Calculations with PBE in SIESTA gave the density of states near the Fermi level and work function of 8 films that contain niobium, which are collected in the table. Before these calculations, the structures were relaxed with PBEsol, which is not the method used here.

\begin{tabular}{lrrrr}
\hline
crystal & crystal structure & film & DOS within 0.2 eV of the Fermi level (states/eV per atom) & work function (eV) \\
\hline
NbC(001) & rock salt & 11.1 Å & 0.35 & 3.5 \\
NbVN2(100) & Imm2 & 5.7 Å & 0.78 & 3.7 \\
NbAl3(100) & – & 8 Å, Al at the surface & 0.60 & 4.1 \\
TaNbN2(100) & Imm2 & 5.9 Å & 0.54 & 3.7 \\
TaNb(010) & Cmmm & 7.0 Å & 1.30 & 4.3 \\
Ta2NbSi3Ge3(001) & C2 & 6.7 Å & 0.76 & 4.1 \\
Ta2Nb3CN4(110) & I4/mmm & 4.4 Å & 0.56 & 2.9 \\
Nb2Al(11-20) & P6\_3/mmc & 9.3 Å & 1.01 & 4.3 \\
\hline
\end{tabular}

A larger work function mostly goes together with a higher density of states near the Fermi level in this table. An exception is found in NbAl3(100) and NbVN2(100): the work function of NbAl3(100) is larger (4.1 eV against 3.7 eV), but its density of states near the Fermi level of 0.60 states/eV per atom is lower than the 0.78 states/eV per atom of NbVN2(100). The mean work function is 3.4 eV among the 3 crystals that contain nitrogen and 4.1 eV among the remainder.